Calculated defect formation energy, outward shift of the neighbours and maximum shift of a host atom of point defects in crystals that contain oxygen

Calculations with SevenNet-0, carried out in SevenNet 0.13.0, gave the defect formation energy, outward shift of the neighbours and maximum shift of a host atom of 9 point defects in crystals that contain oxygen shown in the table.

| crystal | crystal structure | defect | defect formation energy (eV) | mean outward shift of neighbours (Å) | max. shift of a host atom (Å) |
|---|---|---|---|---|---|
| ZrHf2NbO8 | Amm2 | Zr-on-Hf antisite, cell of 24 atoms | 0.6 | 0.019 | 0.046 |
| AlGaIn2O6 | R3 | Ga-on-In antisite (site 1 of 2), cell of 40 atoms | -0.8 | -0.117 | 0.194 |
| Si2GeSnO8 | Pm | O vacancy (site 7 of 8), cell of 47 atoms | 3.5 | -0.003 | 0.234 |
| BaSrTi2O6 | P4mm | Ti vacancy (5-fold site), cell of 29 atoms | 13.7 | 0.137 | 0.254 |
| BaZnBO3F | P-6 | F vacancy, cell of 27 atoms | 4.5 | -0.040 | 0.265 |
| ScIn3O6 | R3 | In vacancy (site 1 of 3), cell of 29 atoms | 7.9 | 0.223 | 0.267 |
| AlGa3O6 | R3 | O vacancy (site 2 of 2), cell of 39 atoms | 5.4 | -0.037 | 0.508 |
| MgHfTa2O8 | C2 | Ta vacancy (site 1 of 2), cell of 23 atoms | 15.7 | 0.465 | 0.544 |
| Ba2ZrSnO6 | Fm-3m | Zr-on-Ba antisite, cell of 40 atoms | 2.5 | -0.099 | 0.626 |

The defect formation energy tended to be higher where the outward shift of the neighbours was larger, with some exceptions. The trend was broken by the Zr-on-Hf antisite in ZrHf2NbO8 and the F vacancy in BaZnBO3F: although the outward shift of the neighbours was larger for the Zr-on-Hf antisite in ZrHf2NbO8 (0.019 Å) than for the F vacancy in BaZnBO3F (-0.040 Å), the defect formation energy of the Zr-on-Hf antisite in ZrHf2NbO8 was lower, at 0.6 eV against 4.5 eV. The defect formation energy was highest for the Ta vacancy in MgHfTa2O8 (15.7 eV) and lowest for the Ga-on-In antisite in AlGaIn2O6 (-0.8 eV). All defects were neutral, and their energies refer to atoms exchanged with the pure elements.